The change in volume per atom, distance to the site's neighbours and density of states near the Fermi level of 14 point defects in crystals that contain carbon appear in the table that follows. They come from calculations with r2SCAN, carried out in VASP.

| crystal | crystal structure | defect | change in volume (%) | mean distance to neighbours (Å) | DOS within 0.4 eV of the Fermi level (states/eV per atom) |
|---|---|---|---|---|---|
| SiGe2C | R3m | 25% S | 8.81 | 2.157 | 0.172 |
| HfTi2CN2 | P3m1 | 12.5% P | 4.82 | 2.388 | 0.329 |
| Si3C | C2/m | As-doped, cell of 32 atoms | 4.36 | 2.042 | 0.136 |
| Ti2CN | R-3m | 14.3% P | 4.17 | 2.317 | 0.318 |
| SiC | Pm | N-doped, cell of 24 atoms | 3.07 | 2.272 | 0.033 |
| TaWSi2C4 | P3m1 | P-doped, cell of 32 atoms | 2.81 | 2.291 | 0.290 |
| Nb2CN | Imm2 | 12.5% S | 2.69 | 2.385 | 0.468 |
| Ta3SiC2 | P6_3/mmc | 25% B | 1.38 | 2.256 | 0.356 |
| TiTa2NbC4 | Cmmm | 6.25% B | 0.55 | 2.236 | 0.302 |
| Si2GeC | P3m1 | B-doped, cell of 32 atoms | 0.48 | 2.055 | 0.088 |
| HfTiCN | R3m | 25% Zr | 0.48 | 2.257 | 0.273 |
| Hf2Ta3C5 | I4/mmm | 10% O | 0.05 | 2.298 | 0.306 |
| Ca3Hf3Sn2C2 | P-4m2 | 8.33% Ta | -0.42 | 2.416 | 0.429 |
| Si7C | P-43m | Li-doped, cell of 32 atoms | -0.60 | 2.025 | 0.158 |

The highest density of states near the Fermi level in the table belongs to Nb2CN with 12.5% S, at 0.468 states/eV per atom, and the lowest to N-doped SiC, at 0.033 states/eV per atom. The distance to the site's neighbours and the density of states near the Fermi level broadly rise together: the crystals with a larger distance to the site's neighbours are, for the most part, those with a higher density of states near the Fermi level. Compare N-doped SiC with SiGe2C with 25% S: N-doped SiC has the larger distance to the site's neighbours, 2.272 Å as against 2.157 Å, and yet its density of states near the Fermi level (0.033 states/eV per atom) is lower than that of SiGe2C with 25% S (0.172 states/eV per atom). A near match in distance to the site's neighbours between N-doped SiC and HfTiCN with 25% Zr (2.272 Å against 2.257 Å) does not carry over to the density of states near the Fermi level, which is 0.033 states/eV per atom for N-doped SiC and 0.273 states/eV per atom for HfTiCN with 25% Zr.